Crystals of three elements: density and band gap

For 15 crystals of three elements we computed the density and band gap with LDA in CP2K 2026.2, and the results are collected in the table. The mean atomic mass is not a calculated property here. It is taken straight from the composition given by the formula.

```
crystal	density (g/cm³)	mean atomic mass (u)	band gap (eV)
GeSnO4 (Cmmm)	6.81	42.6	1.232
MoGeO4 (Cmmm)	6.48	38.8	0.000
V5SiB2 (I4/mcm)	5.93	38.1	0.000
Ni3Si5Sb (P3m1)	5.69	48.7	0.000
SiGe4Sn5 (Cm)	5.66	91.2	0.000
SiGe9Sn2 (Cm)	5.45	76.6	0.000
Mg3Zn2Se5 (I4/mmm)	5.15	59.9	0.000
Sc6VTe2 (P-62m)	5.03	64.0	0.000
Al2InN3 (P3m1)	4.94	35.1	1.328
Mg2NiO3 (Immm)	4.81	25.9	1.238
Al4InSb5 (R3m)	4.70	83.2	0.849
Sc2AlN3 (P-3m1)	4.42	26.5	0.205
ScAlO3 (Cm)	3.84	24.0	3.098
Mg3NF3 (Pm-3m)	3.24	20.6	3.764
AlB5N6 (Amm2)	2.39	13.8	2.290
```

Among these crystals, AlB5N6 has the lowest density, 2.39 g/cm³, while GeSnO4 has the highest density, 6.81 g/cm³. Most crystals with a larger band gap show a lower density, but this holds as a tendency rather than a rule. The tendency does not hold for GeSnO4 and Mg3Zn2Se5. The band gap of GeSnO4 is larger, 1.232 eV compared with 0.000 eV, but its density, 6.81 g/cm³, is higher than that of Mg3Zn2Se5, 5.15 g/cm³.

Measured volumes are usually slightly larger than those from LDA, and measured densities correspondingly slightly lower.